Below are the minimum direct gap, electron affinity and ionisation energy of 12 films with (11-20) faces, all calculated in VASP at the LDA level. The crystal structures were relaxed beforehand with PBEsol.

```
crystal           crystal structure              film  minimum direct gap (eV)  electron affinity (eV)  ionisation energy (eV)
MgSnO3(11-20)                   R-3            10.6 Å                    1.315                     5.8                    7.10
Al2AsP(11-20)                   R3m             5.9 Å                    0.265                     5.4                    5.63
Hg2SeS(11-20)                  P3m1             8.5 Å                    0.812                     4.9                    5.75
AlBSbAs(11-20)                 P3m1             3.8 Å                    0.741                     4.6                    5.27
GeSe(11-20)                     R3m            21.5 Å                    0.410                     4.5                    4.88
InBP2(11-20)                    R3m             3.6 Å                    1.170                     4.4                    5.57
GeSnSeS(11-20)                  R3m             8.0 Å                    0.785                     4.2                    4.91
AlGaInAs3(11-20)               P3m1             4.1 Å                    1.744                     3.9                    5.51
Ge(11-20)                  P6_3/mmc  10.0 Å, H-capped                    1.170                     3.6                    4.59
NaBiS2(11-20)                  R-3m             4.0 Å                    2.458                     2.8                    5.06
AlBN2(11-20)                   P3m1             8.6 Å                    2.705                     2.7                    5.42
Y2SO2(11-20)                  P-3m1             5.6 Å                    2.042                     2.5                    4.45
```

The minimum direct gap is largest for AlBN2(11-20), at 2.705 eV, and smallest for Al2AsP(11-20), at 0.265 eV. The minimum direct gap mostly falls as the electron affinity rises: a larger electron affinity tends to come with a smaller minimum direct gap. MgSnO3(11-20) goes against this: its electron affinity is larger than that of GeSe(11-20) (5.8 eV against 4.5 eV), yet its minimum direct gap is larger (1.315 eV against 0.410 eV). The 3 crystals that contain selenium have a mean minimum direct gap of 0.669 eV, the others one of 1.512 eV.